The table lists minimum direct gaps for 9 crystals of space group I4/m, calculated with PBEsol in FLEUR. Relaxation was done separately, with PBE, ahead of these calculations. Unlike the other columns, the mean atomic mass needs no calculation: the formula fixes it.

```
crystal    mean atomic mass (u)  minimum direct gap (eV)
YAl4N5                    26.69                    2.665
Sr2MgWO6                  47.94                    2.960
Sr2TiSnO6                 43.78                    2.861
Sr2ZrHfO6                 54.09                    3.838
Sr2HfTiO6                 49.76                    2.655
Sr2ZrSnO6                 48.12                    3.812
Li6Br3N                   29.54                    2.261
Sr2TiPbO6                 52.63                    1.528
YIn4N5                    61.82                    0.597
```

Sr2ZrHfO6 has the largest minimum direct gap (3.838 eV), YIn4N5 the smallest (0.597 eV). Knowing the minimum direct gap of a crystal here says little about its mean atomic mass.

Of the entries, 6 contain oxygen. Their minimum direct gap averages 2.942 eV, that of the others 1.841 eV. A similar minimum direct gap does not ensure a similar mean atomic mass: YAl4N5 and Sr2HfTiO6 have 2.665 eV and 2.655 eV, yet 26.69 u and 49.76 u.